The minimum direct gap, Poisson's ratio, Young's modulus and bulk modulus of some crystals that contain oxygen

This table covers 13 crystals that contain oxygen. For each one it gives the minimum direct gap, Poisson's ratio, Young's modulus and bulk modulus. We calculated these with PBEsol, using the unnamed code.

```
crystal,structure,minimum direct gap (eV),Poisson's ratio,Young's modulus (GPa),bulk modulus (GPa)
ZnO,wurtzite,0.70,0.373,110.8,145
Mg2Zn3CdO6,P31m,1.20,0.367,102.0,128
ScAuO2,R-3m,1.79,0.367,120.4,150
ScInCu2O4,P-3m1,1.07,0.366,114.4,142
RbKNb2O6,R3m,2.30,0.350,105.3,117
CaCr2O4,I4_1/amd,1.49,0.337,118.8,122
Y2GaInO6,P-6m2,2.64,0.325,170.8,163
KAs4IO6,P6/mmm,2.99,0.314,41.7,37
PbSb2O6,R3,1.50,0.294,69.0,56
V2O5,Pmmn,2.08,0.273,77.8,57
ZrSi3O8,Cmmm,2.87,0.255,381.8,259
Li2TaNbO6,R-3,2.99,0.224,242.9,147
Na2SnO2,P2_12_12_1,2.37,0.214,57.0,33
```

For Poisson's ratio, ZnO and ScAuO2 are almost equal (0.373 and 0.367). For minimum direct gap, they are clearly apart (0.70 eV and 1.79 eV). There is a trend in the table. Crystals with a higher Poisson's ratio tend to have a smaller minimum direct gap. KAs4IO6 and Na2SnO2 go against this trend. The Poisson's ratio of KAs4IO6 is higher (0.314 against 0.214). But its minimum direct gap is larger (2.99 eV against 2.37 eV). Not all of these crystals may be possible to make. Calculations like these cannot tell. Some exist only on paper.